Below we give the maximum atomic spin moment and band gap on the k-point mesh for 20 crystals of space group P-31c that contain fluorine, as calculated with r2SCAN in VASP. The geometries stem from an earlier relaxation at the PBE+U level. Gaps under 0.1 eV are given as zero. The mean atomic mass column reflects the composition only and is not a result of the calculations.

| crystal | max. spin moment of an atom (μB) | mean atomic mass (u) | gap on the k-point mesh (eV) |
|---|---|---|---|
| CrCuPtF6 | 2.95 | 47.2 | 0.0 |
| ZnCoAgF6 | 2.98 | 38.5 | 0.0 |
| CdNiAgF6 | 1.83 | 43.7 | 0.0 |
| SrFeCuF6 | 4.01 | 35.7 | 0.0 |
| CaLiNiF6 | 2.22 | 24.4 | 1.0 |
| NaMgVF6 | 1.85 | 23.6 | 1.1 |
| BaVAgF6 | 1.85 | 45.6 | 1.1 |
| CaLiVF6 | 1.85 | 23.5 | 1.2 |
| NaVCdF6 | 1.85 | 33.4 | 1.2 |
| SrFeAgF6 | 4.29 | 40.6 | 1.6 |
| CrCoAgF6 | 2.91 | 37.0 | 1.9 |
| LiCrCoF6 | 2.89 | 25.8 | 2.0 |
| CaMgCoF6 | 2.77 | 26.4 | 2.0 |
| LiCrHgF6 | 2.86 | 41.5 | 2.2 |
| CaTlFeF6 | 4.28 | 46.0 | 2.3 |
| LiCdFeF6 | 4.29 | 32.1 | 2.8 |
| AlTlNiF6 | 1.80 | 44.9 | 2.9 |
| GaTlNiF6 | 1.79 | 49.6 | 3.0 |
| SrLiCrF6 | 2.87 | 28.9 | 3.5 |
| SrMgMnF6 | 4.62 | 31.2 | 3.5 |

With 4.62 μB, SrMgMnF6 reaches the largest maximum atomic spin moment of the set. GaTlNiF6 marks the other end with 1.79 μB. The maximum atomic spin moment and the band gap on the k-point mesh show no clear relation in this table. For the 4 entries that contain iron, the average maximum atomic spin moment comes to 4.22 μB, while the remaining entries average 2.49 μB.